## Minimum direct gap, lattice parameter a and density across crystals of space group P-6m2 that contain tellurium, as calculated

Each of the 8 crystals of space group P-6m2 that contain tellurium in this table has its minimum direct gap, lattice parameter a and density from an r2SCAN+rVV10 calculation run in VASP.

| crystal | minimum direct gap (eV) | a (Å) | density (g/cm³) |
|---|---|---|---|
| MoTeSe | 0.5 | 3.4226 | 7.2 |
| InTe | 0.7 | 4.3171 | 5.6 |
| GaInTe2 | 0.8 | 4.1875 | 5.5 |
| GaTe | 1.0 | 4.0753 | 5.4 |
| GaInTeSe | 0.3 | 4.0344 | 5.4 |
| ZnSnTe2 | 1.1 | 4.2730 | 4.9 |
| GeSnTeSe | 1.0 | 3.8866 | 4.8 |
| Ga2TeS | 0.3 | 3.8398 | 4.8 |

In this table, density and minimum direct gap show no clear relation.